I ran 7 crystals of space group P4/mmm through VASP 6.6.1 at the revTPSS level. The table gives their effective hole mass, minimum direct gap and lattice parameter a.

| crystal | hole mass (mₑ) | minimum direct gap (eV) | a (Å) |
|---|---|---|---|
| HfSnPb2O6 | 1.590 | 2.5 | 4.110 |
| ZrTiPb2O6 | 0.437 | 1.7 | 4.078 |
| Sr2ZrTiO6 | 1.259 | 2.2 | 4.064 |
| Ca2ZrTiO6 | 1.441 | 2.1 | 4.024 |
| TiGe2SnO6 | 1.295 | 1.9 | 3.955 |
| Mg2TiSnO6 | 1.287 | 2.1 | 3.930 |
| YBi2ClO4 | 0.954 | 1.6 | 3.869 |

There is a rough trend. A larger minimum direct gap mostly comes with a larger effective hole mass. The trend breaks for Sr2ZrTiO6 and TiGe2SnO6. Their minimum direct gaps are 2.2 eV and 1.9 eV, their effective hole masses 1.259 mₑ and 1.295 mₑ. So Sr2ZrTiO6 has the larger minimum direct gap but a smaller effective hole mass. The effective hole mass ranges from 0.437 mₑ for ZrTiPb2O6 to 1.590 mₑ for HfSnPb2O6.